Crystals of the CsCl type: density, volume per atom and Fermi velocity

We calculated density, volume per atom and Fermi velocity for 14 crystals of the CsCl type. The runs used r2SCAN in VASP. Results are in the table.

```
crystal,density (g/cm³),volume per atom (Å³),mean Fermi velocity (×10⁵ m/s)
NiAu,15.247,13.92,2.5
CuIr,16.487,12.88,3.2
AgPt,15.451,16.28,3.3
VRh,9.136,13.98,3.3
RhPb,13.711,18.78,3.7
IrPb,17.299,19.17,3.7
TaPt,18.528,16.85,4.6
NiRu,10.988,12.07,4.6
YRh,7.966,19.99,5.1
ZnRe,15.187,13.75,5.8
ZnRh,10.449,13.37,6.0
CoPb,12.409,17.81,6.0
MnRu,9.627,13.45,6.1
HgTe,9.992,27.27,7.6
```

The volume per atom of HgTe is the largest in the set (27.27 Å³). The volume per atom of NiRu is the smallest (12.07 Å³). There is no clear trend between the Fermi velocity and the volume per atom here. Going down the group, with all else fixed, the volume per atom grows steadily: CoPb 17.81 Å³, RhPb 18.78 Å³, IrPb 19.17 Å³.